Crystals that contain lead: band gap and refractive index

The table lists the band gap and refractive index of 7 crystals that contain lead, calculated with r2SCAN in the unnamed code. Before these calculations, each structure was relaxed with PBEsol. Unlike the other columns, the mean atomic mass comes from the formula alone.

```
crystal	mean atomic mass (u)	band gap (eV)	long-wavelength refractive index
Pb2ClF3 (R3m)	84.47	4.379	1.9
Ba2HfPbO6 (I4/m)	75.63	2.782	2.2
Ba2ZrPbO6 (I4/m)	66.91	2.697	2.2
CsPbCl3 (R3m)	89.29	2.326	1.9
Ba2TiPbO6 (Fm-3m)	62.57	2.029	2.3
PbTiO3 (I4/mcm)	60.61	1.825	2.8
Cs2GePbCl6 (Fm-3m)	75.84	1.546	2.1
```

Where the refractive index is higher, the mean atomic mass is mostly lower. The 3 crystals that contain chlorine have a mean refractive index of 2.0, the others one of 2.4.